# Crystals that contain oxygen: mean nearest-neighbour distance and Debye temperature

We calculated mean nearest-neighbour distance and Debye temperature for 12 crystals that contain oxygen. The method was PET-OMat-S. The program was UPET 0.3.1. The results are listed below. The mean atomic mass follows directly from the formula of each crystal.

| crystal | mean atomic mass (u) | mean nearest-neighbour distance (Å) | elastic Debye temperature (K) |
|---|---|---|---|
| FeAsO4 (Cmcm) | 32.46 | 1.76 | 492.7 |
| NbVBi2O8 (I-4m2) | 57.48 | 1.91 | 311.8 |
| TiNi2O4 (spinel) | 32.75 | 1.92 | 578.9 |
| TiV2WO8 (P2) | 38.47 | 1.92 | 559.1 |
| MgOsO3 (R-3) | 52.51 | 2.00 | 419.7 |
| Nb3WO8 (Cmmm) | 49.21 | 2.05 | 535.6 |
| CaYFe2O5 (P4/mmm) | 35.63 | 2.11 | 452.5 |
| Sr2TaGaO6 (Fm-3m) | 52.19 | 2.16 | 506.4 |
| Ba2TaRuO6 (Fm-3m) | 65.27 | 2.20 | 439.6 |
| SrY2CoO5 (Immm) | 44.93 | 2.21 | 437.5 |
| HfCdSeO2 (P4/mmm) | 80.37 | 2.34 | 329.3 |
| La2O3 (P-3m1) | 65.16 | 2.44 | 309.4 |

A higher Debye temperature tends to go with a lower mean atomic mass. TiV2WO8 and FeAsO4 run against this tendency. The Debye temperature of TiV2WO8 is higher, at 559.1 K against 492.7 K. Yet its mean atomic mass is higher, at 38.47 u against 32.46 u.